### Band gap, effective hole mass and effective electron mass of crystals of space group Pm

Each of the 10 crystals of space group Pm in the table was calculated with PBE in GPAW, and the table gives the resulting band gap, effective hole mass and effective electron mass. The calculations start from structures that had previously been relaxed with PBEsol.

| crystal | band gap (eV) | hole mass (mₑ) | electron mass (mₑ) |
|---|---|---|---|
| HfSi2GeO8 | 1.98 | 1.66 | 0.6 |
| Ga4SeS3 | 1.74 | 0.58 | 0.4 |
| CdGeH2O4 | 1.43 | 1.53 | 0.3 |
| In4SeS3 | 0.75 | 0.33 | 0.2 |
| YAlGa2N4 | 1.37 | 1.75 | 0.2 |
| AlGaIn2P4 | 1.04 | 0.22 | 0.1 |
| Al2GaIn2As2P3 | 0.71 | 0.23 | 0.1 |
| MgZn2CdSe4 | 1.32 | 0.31 | 0.1 |
| MgZn2CdTe4 | 1.29 | 0.27 | 0.1 |
| Cd2SeS | 0.81 | 0.27 | 0.1 |

Of all the entries, HfSi2GeO8 reaches the largest band gap and Al2GaIn2As2P3 the smallest, with 1.98 eV and 0.71 eV respectively. In most pairs of crystals, the one with the larger effective electron mass also has the larger band gap.

A departure from this pattern is seen for In4SeS3 and MgZn2CdSe4. Their effective electron masses are 0.2 mₑ and 0.1 mₑ, so In4SeS3 has the larger effective electron mass, but the band gaps are 0.75 eV and 1.32 eV, so the band gap of In4SeS3 is smaller. Among the 3 crystals that contain indium, the band gap averages 0.83 eV. For the remaining crystals, the average is 1.42 eV.

These results do not tell us whether all of the crystals can be made. Some of them exist only on paper.